**Films with (001) faces, surface energy and minimum direct gap from calculation**

Table contents: surface energy and minimum direct gap of 10 films with (001) faces, from r2SCAN calculations performed with VASP.

| crystal | crystal structure | film | surface energy (J/m²) | minimum direct gap (eV) |
|---|---|---|---|---|
| KHgSe(001) | C2/m | 7.2 Å | 0.169 | 1.4 |
| LuVO4(001) | I4_1/a | 8.2 Å | 0.866 | 2.9 |
| Na4ZnCdS4(001) | I222 | 10.9 Å | 0.348 | 2.8 |
| NaH(001) | rock salt | 11.9 Å | 0.255 | 4.6 |
| Ag2CO3(001) | P2_1/m | 9.8 Å | 0.456 | 1.6 |
| Al2Ge2O7(001) | C2/c | 13.7 Å | 1.458 | 4.1 |
| YbS(001) | rock salt | 11.3 Å | 0.618 | 2.7 |
| AlAs(001) | Pa-3 | 10.4 Å | 0.632 | 1.9 |
| ZrTiO4(001) | P2_1 | 15.3 Å | 2.650 | 2.9 |
| CsCl(001) | rock salt | 10.6 Å | 0.108 | 5.4 |

CsCl(001) has the largest minimum direct gap in the table (5.4 eV), and KHgSe(001) has the smallest minimum direct gap (1.4 eV). No clear relation between surface energy and minimum direct gap is apparent in this set.